Crystals of space group Immm: density, maximum atomic spin moment, formation energy and mean nearest-neighbour distance

VASP calculations with PBE provided the density, maximum atomic spin moment, formation energy and mean nearest-neighbour distance of the 7 crystals of space group Immm in the table.

| crystal | density (g/cm³) | max. spin moment of an atom (μB) | formation energy (eV/atom) | mean nearest-neighbour distance (Å) |
|---|---|---|---|---|
| Co2Ir | 14.28 | 1.2 | 0.0348 | 2.539 |
| Fe2CoPt | 11.87 | 2.8 | −0.0476 | 2.478 |
| Pt2RhIrO8 | 10.18 | 0.2 | −0.6410 | 1.989 |
| Hf2TiSe6 | 7.15 | 0.6 | −0.8613 | 2.738 |
| Ba2Mn2BiSb3 | 6.35 | 3.8 | −0.5311 | 3.077 |
| Sr3Ni2O5 | 5.45 | 0.3 | −1.9967 | 2.119 |
| Li2CuO2 | 3.61 | 0.5 | −1.4102 | 1.962 |

The maximum atomic spin moment and the mean nearest-neighbour distance tend to increase together across the table. Although Fe2CoPt has a larger maximum atomic spin moment than Hf2TiSe6 (2.8 μB and 0.6 μB), its mean nearest-neighbour distance of 2.478 Å is smaller than the 2.738 Å of Hf2TiSe6. Of the crystals listed, Ba2Mn2BiSb3 has the largest maximum atomic spin moment (3.8 μB) and Pt2RhIrO8 the smallest (0.2 μB).